Crystals of four elements: band gap, density and volume per atom

The data set covers 9 crystals of four elements. Their band gap, density and volume per atom are computed values, from PBEsol+D3(BJ) calculations run in Quantum ESPRESSO 7.5. Mean atomic masses are included for reference and are derived from the formulae, not from the calculations.

```
crystal    structure  band gap (eV)  density (g/cm³)  volume per atom (Å³)  mean atomic mass (u)
Al2BP2N         P3m1           0.00            2.844                  13.7                 23.45
Al2InP2N        P3m1           0.00            3.772                  18.0                 40.79
Al4SeCN2       I-42m           0.31            3.662                  12.9                 28.37
CsLiSnN2       P-4m2           0.65            5.173                  18.4                 57.31
AlInAsP         Pmm2           1.02            4.405                  23.3                 61.92
Zn4TeSe2S      P-42m           1.06            5.433                  22.1                 72.39
Cd4SiGeO8       P3m1           1.13            6.104                  13.2                 48.45
Al4CN2O        I-42m           1.84            3.197                  10.6                 20.49
Mg4SiGeO8       P3m1           4.06            3.683                  10.5                 23.28
```

There is a broad tendency for a higher density to go with a higher mean atomic mass. Cd4SiGeO8 and AlInAsP go against this tendency. The density of Cd4SiGeO8 is higher (6.104 g/cm³ compared with 4.405 g/cm³), but its mean atomic mass, at 48.45 u, is lower than the 61.92 u of AlInAsP. Although the atoms of AlInAsP are heavier than those of Cd4SiGeO8, each occupies more space (23.3 Å³ against 13.2 Å³), and this is why AlInAsP has the lower density. The highest density in the table belongs to Cd4SiGeO8 (6.104 g/cm³), and the lowest to Al2BP2N (2.844 g/cm³).